The table lists the surface energy, density of states near the Fermi level and work function of 17 films with (110) faces, calculated with PBEsol in GPAW.

```
crystal        crystal structure    film  surface energy (J/m²)  DOS within 0.2 eV of the Fermi level (states/eV per atom)  work function (eV)
Ti(110)                      fcc   7.2 Å                   2.08                                                      1.637                 3.4
Ba3Sr(110)                 Fm-3m   6.8 Å                   0.36                                                      1.460                 2.5
Ga3Co2Ir(110)             P4/mmm   4.1 Å                   1.78                                                      1.404                 4.9
Ta(110)                      bcc  20.9 Å                   2.62                                                      1.302                 4.8
TaNb(110)              CsCl type   7.0 Å                   2.45                                                      1.182                 4.8
Al2RhRu(110)              P4/mmm   6.3 Å                   2.42                                                      0.802                 4.8
AlGaCo2(110)              P4/mmm   8.0 Å                   2.05                                                      0.736                 5.0
CaLaCd2(110)             Heusler   5.4 Å                   0.78                                                      0.717                 3.3
ScAlCdAg(110)              F-43m   7.0 Å                   1.17                                                      0.613                 4.1
CoSi2(110)              fluorite   5.6 Å                   1.95                                                      0.495                 5.0
Al4Ni3Pt(110)             P4/mmm   6.1 Å                   1.63                                                      0.465                 4.9
NiGe(110)                   Pnma   8.7 Å                   1.81                                                      0.456                 4.6
BeNi(110)              CsCl type  11.0 Å                   2.57                                                      0.409                 5.3
HfTiN2(110)               P4/mmm  10.9 Å                   1.53                                                      0.393                 2.5
AlCu(110)                 P4/mmm   3.9 Å                   1.31                                                      0.385                 4.5
LiAl(110)                  Fd-3m   8.9 Å                   0.83                                                      0.308                 4.1
NiSi2(110)              fluorite   7.6 Å                   1.32                                                      0.264                 4.7
```

Crystals with a larger work function tend to have a higher surface energy. Compared with Ti(110), Al4Ni3Pt(110) has a larger work function (4.9 eV against 3.4 eV), while its surface energy is lower (1.63 J/m² against 2.08 J/m²).